## Calculated volume per atom and density of crystals that contain selenium

Runs with PBE in VASP give the volume per atom and density of 10 crystals that contain selenium shown below. Mean atomic masses come from the chemical formulas, not from the calculations.

| crystal | structure | mean atomic mass (u) | volume per atom (Å³) | density (g/cm³) |
|---|---|---|---|---|
| Mg3SeO | Pm-3m | 33.58 | 17.38 | 3.2 |
| GaSbTeSe2 | P-6m2 | 95.41 | 47.04 | 3.4 |
| LiTlSe2 | P-4m2 | 92.32 | 28.03 | 5.5 |
| NbPdSe3 | P-6m2 | 87.25 | 25.51 | 5.7 |
| NbSnSe4 | P-3m1 | 87.92 | 25.38 | 5.8 |
| Sn4Se | Im-3m | 110.76 | 31.59 | 5.8 |
| Nb4GaSe8 | F-43m | 82.55 | 22.55 | 6.1 |
| PdPt2Se3 | P4/mmm | 122.25 | 30.62 | 6.6 |
| Pb3Se | Cu3Au type | 175.14 | 29.66 | 9.8 |
| W2Se | P6/mmm | 148.88 | 17.54 | 14.1 |

Across the table, mean atomic masses and densities mostly rise together. Exceptions exist, among them GaSbTeSe2 and Nb4GaSe8. The mean atomic mass of GaSbTeSe2 is higher (95.41 u versus 82.55 u), while its density is lower (3.4 g/cm³ versus 6.1 g/cm³). Density is mean atomic mass over volume per atom. The atoms of GaSbTeSe2 are heavier than those of Nb4GaSe8, but they also take up more room, 47.04 Å³ against 22.55 Å³. That is why GaSbTeSe2 ends up less dense.